For 10 crystals that contain silver, the mean nearest-neighbour distance and formation energy listed here were calculated with PBEsol, using VASP.

```
crystal,structure,mean nearest-neighbour distance (Å),formation energy (eV/atom)
CuAg2Sn,P-6m2,2.759,0.1530
AgPb3,Cu3Au type,3.348,0.0918
In3Ag3BiSb,Pmm2,2.911,0.0752
Al2CuAg2,R3m,2.639,-0.0345
Ag2HgSiTe3S,Cm,2.451,-0.1263
In5AgAu4,Pm,2.785,-0.1366
BaAg2As2,I4/mmm,2.823,-0.4972
Cs2AgAuO2,Amm2,2.334,-0.8206
NaAgF3,cubic perovskite,2.311,-1.6849
NaTiAgO3,C2/c,2.031,-1.9346
```

Where the mean nearest-neighbour distance is larger, the formation energy is usually higher too. For BaAg2As2, the mean nearest-neighbour distance of 2.823 Å exceeds the 2.639 Å of Al2CuAg2, yet its formation energy is lower, −0.4972 eV/atom against −0.0345 eV/atom, contrary to the trend. A further exception is found for In3Ag3BiSb and CuAg2Sn. In3Ag3BiSb has the larger mean nearest-neighbour distance (2.911 Å against 2.759 Å), yet its formation energy of 0.0752 eV/atom is lower than the 0.1530 eV/atom of CuAg2Sn. Similar in mean nearest-neighbour distance (2.334 Å and 2.311 Å), the crystals Cs2AgAuO2 and NaAgF3 nonetheless differ markedly in formation energy, at −0.8206 eV/atom and −1.6849 eV/atom. Of the crystals listed, AgPb3 has the largest mean nearest-neighbour distance, 3.348 Å, and NaTiAgO3 the smallest, 2.031 Å.